The table contains 9 point defects in crystals that contain caesium. For each crystal it shows the maximum gap near the Fermi level and maximum atomic spin moment, calculated with PBE in SIESTA 5.4.2.

| crystal | crystal structure | defect | max. gap near the Fermi level (eV) | max. spin moment of an atom (μB) |
|---|---|---|---|---|
| Cs2CrAgCl6 | P-3m1 | Cs interstitial, cell of 31 atoms | 0.6 | 3.68 |
| Cs3AlO3 | P2_1/c | P-doped, cell of 28 atoms | 1.4 | 0.76 |
| Cs2CdPbCl6 | P4/mmm | Se-doped, cell of 40 atoms | 1.8 | 0.85 |
| Cs2PtCl6 | Fm-3m | Cs vacancy, cell of 35 atoms | 2.0 | 0.09 |
| CsKPdBr4 | Pmmm | Pd vacancy, cell of 27 atoms | 2.4 | 0.48 |
| CsNaH2O2 | Pm | Na vacancy, cell of 47 atoms | 2.8 | 0.26 |
| CsHSO4 | P2_1/c | F-doped, cell of 28 atoms | 3.1 | 0.41 |
| Cs3RbF4 | Pm-3m | F vacancy (next to 4 Cs and 2 Rb), cell of 31 atoms | 4.3 | 0.13 |
| CsF | rock salt | F vacancy, cell of 31 atoms | 4.5 | 0.13 |

Crystals with a larger maximum atomic spin moment mostly have a smaller maximum gap near the Fermi level. This is a tendency, not a strict rule. F-doped CsHSO4 and the Cs vacancy in Cs2PtCl6 do not follow this tendency. F-doped CsHSO4 has the larger maximum atomic spin moment (0.41 μB against 0.09 μB), but its maximum gap near the Fermi level is larger (3.1 eV against 2.0 eV). The 3 crystals that contain chlorine have a mean maximum atomic spin moment of 1.54 μB. The mean for the other crystals is 0.36 μB. The largest maximum atomic spin moment in the table belongs to the Cs interstitial in Cs2CrAgCl6 (3.68 μB), and the smallest to the Cs vacancy in Cs2PtCl6 (0.09 μB).